This table collects formation energy, lattice parameter a, density and density of states at the Fermi level for 6 crystals of space group P-6m2 that contain nitrogen, all obtained from rVV10 calculations in the unnamed code.

| crystal | formation energy (eV/atom) | a (Å) | density (g/cm³) | DOS at the Fermi level (states/eV per atom) |
|---|---|---|---|---|
| MnBN2 | -0.042 | 2.84 | 3.07 | 0.2 |
| VBN2 | 0.027 | 2.97 | 3.11 | 0.5 |
| CrBN2 | 0.057 | 2.89 | 2.87 | 0.5 |
| CoBN2 | 0.118 | 2.83 | 3.59 | 0.4 |
| NiBN2 | 0.272 | 2.86 | 3.47 | 0.4 |
| RuBN2 | 0.621 | 3.04 | 4.74 | 0.3 |

- The extremes of formation energy are 0.621 eV/atom for RuBN2 and -0.042 eV/atom for MnBN2.
- Most crystals with a higher density also show a higher formation energy.
- One exception is MnBN2 against CrBN2: MnBN2 has the higher density (3.07 g/cm³ against 2.87 g/cm³), yet its formation energy is lower (-0.042 eV/atom against 0.057 eV/atom).